# Results for crystals that contain sodium: effective electron masses

The table below lists the effective electron masses of 7 crystals that contain sodium, as calculated with LDA in SIESTA 5.4.2. The geometries entering the workflow had already been relaxed using PBEsol, not the method of the property calculations. The mean atomic mass is taken from the chemical formula and does not depend on the calculations.

| crystal | structure | mean atomic mass (u) | electron mass (mₑ) |
|---|---|---|---|
| NaTlO | P6_3mc | 81.1 | 0.251 |
| NaLiS2 | C2/m | 23.5 | 0.524 |
| Na3ZnCl5 | I4/mcm | 34.6 | 0.370 |
| NaAgCl2 | P-3m1 | 50.4 | 0.370 |
| Na6WSiO8 | P2 | 29.9 | 3.260 |
| Na2LiCuSe2 | P-6m2 | 45.7 | 0.086 |
| Na3LiS4 | P-6m2 | 25.5 | 0.391 |

Looking at the effective electron mass column, Na6WSiO8 stands at the top with 3.260 mₑ, whereas Na2LiCuSe2, at 0.086 mₑ, has the smallest effective electron mass of the table. In general, a higher mean atomic mass goes along with a smaller effective electron mass in these crystals, with some exceptions. Not every pair fits the tendency. The mean atomic mass of NaTlO (81.1 u) is higher than that of Na2LiCuSe2 (45.7 u), but the effective electron mass of NaTlO, 0.251 mₑ, is larger than the 0.086 mₑ found for Na2LiCuSe2.